We calculate the maximum zone-centre phonon frequency without LO shift, density and mean nearest-neighbour distance of 16 crystals of four elements with PET-OMat-S, running UPET, and collect the results in this table. The calculations do not produce the mean atomic mass. We compute it from the formula.

| crystal | structure | mean atomic mass (u) | max. phonon at Γ, no LO shift (cm⁻¹) | density (g/cm³) | mean nearest-neighbour distance (Å) |
|---|---|---|---|---|---|
| AlCdSbS | R3m | 73 | 395.2 | 4.3 | 2.48 |
| CaZrPd6B | P4mm | 87 | 523.0 | 8.9 | 2.50 |
| Nb4CrC2N3 | P-6m2 | 49 | 675.7 | 7.6 | 2.20 |
| InB2AsP2 | I-4m2 | 46 | 652.1 | 4.6 | 2.13 |
| Nb2Si2Ge3C | Amm2 | 59 | 745.4 | 5.2 | 2.19 |
| Mg4CdSnO6 | P-3m1 | 35 | 575.5 | 5.2 | 2.20 |
| CdGeB2C | Pmn2_1 | 44 | 1125.3 | 5.1 | 1.95 |
| Cr3CoNiPd | P4mm | 63 | 225.4 | 8.4 | 2.48 |
| K4CdAsP | R3m | 54 | 315.0 | 2.3 | 2.98 |
| TiAlCoW | Pmmm | 79 | 388.5 | 9.3 | 2.61 |
| Zr4Nb2C3N3 | P-3m1 | 52 | 614.4 | 7.2 | 2.28 |
| Li2TaCo3O8 | R-3m | 36 | 702.6 | 6.0 | 1.93 |
| Li4CuAgBi2 | R3m | 77 | 323.0 | 6.8 | 2.85 |
| CoNiSiGe | Pmn2_1 | 55 | 397.5 | 7.1 | 2.31 |
| HfV2WO8 | P2 | 49 | 854.4 | 6.3 | 1.96 |
| In5Sb2As2P | Cm | 100 | 279.2 | 5.3 | 2.68 |

Crystals with a higher maximum zone-centre phonon frequency without LO shift mostly have a smaller mean nearest-neighbour distance. Li4CuAgBi2 and Cr3CoNiPd run against this tendency: Li4CuAgBi2 has the higher maximum zone-centre phonon frequency without LO shift (323.0 cm⁻¹ against 225.4 cm⁻¹), yet its mean nearest-neighbour distance is larger (2.85 Å against 2.48 Å). At 1125.3 cm⁻¹, the maximum zone-centre phonon frequency without LO shift of CdGeB2C is the highest in the table. Cr3CoNiPd sits at the other end with 225.4 cm⁻¹. Averaged over the 4 crystals that contain carbon, the maximum zone-centre phonon frequency without LO shift comes to 790.2 cm⁻¹. The other crystals give a mean of 469.3 cm⁻¹. Whether all of these crystals can be made lies outside what these calculations show. Some are known only on paper.